## Table of maximum atomic spin moment and maximum gap near the Fermi level for point defects in crystals that contain tellurium

The maximum atomic spin moment and maximum gap near the Fermi level of 11 point defects in crystals that contain tellurium were obtained from HSE06 calculations run in VASP, and the results are tabulated here. Structural relaxation had been done beforehand with PBE.

| crystal | crystal structure | defect | max. spin moment of an atom (μB) | max. gap near the Fermi level (eV) |
|---|---|---|---|---|
| Sb2Te3 | – | Sb-on-Te antisite (3-fold site), sheet, cell of 35 atoms | 0.071 | 0.80 |
| MgMnTe2 | P-4m2 | Ga-doped, cell of 32 atoms | 4.421 | 1.47 |
| ZnCdTe2 | R3m | 25% Mn | 4.473 | 1.48 |
| WTe2 | – | W-on-Te antisite, sheet, cell of 36 atoms | 1.110 | 0.55 |
| MgTe | wurtzite | Bi-doped, −0.5% biaxial strain in the (0001) plane, cell of 36 atoms | 0.325 | 1.68 |
| Cd2TeSe | P-4m2 | As-doped, cell of 32 atoms | 0.214 | 0.71 |
| BaTe | rock salt | C interstitial, cell of 33 atoms | 0.722 | 1.85 |
| HgCdTe2 | R3m | Te-on-Cd antisite, cell of 28 atoms | 0.002 | 0.53 |
| CdTe | zinc blende | Cd-on-Te antisite, cell of 32 atoms | 0.000 | 1.60 |
| BaAl4PbTe8 | P422 | Al vacancy (site 1 of 2), cell of 27 atoms | 0.079 | 1.83 |
| Ba2TeO | C2/m | Te vacancy, +0.75% biaxial strain in the (11-20) plane, cell of 35 atoms | 0.019 | 0.94 |

The maximum atomic spin moment ranged from 0.000 μB for the Cd-on-Te antisite in CdTe to 4.473 μB for ZnCdTe2 with 25% Mn. The maximum gaps near the Fermi level did not follow the maximum atomic spin moments in any clear way.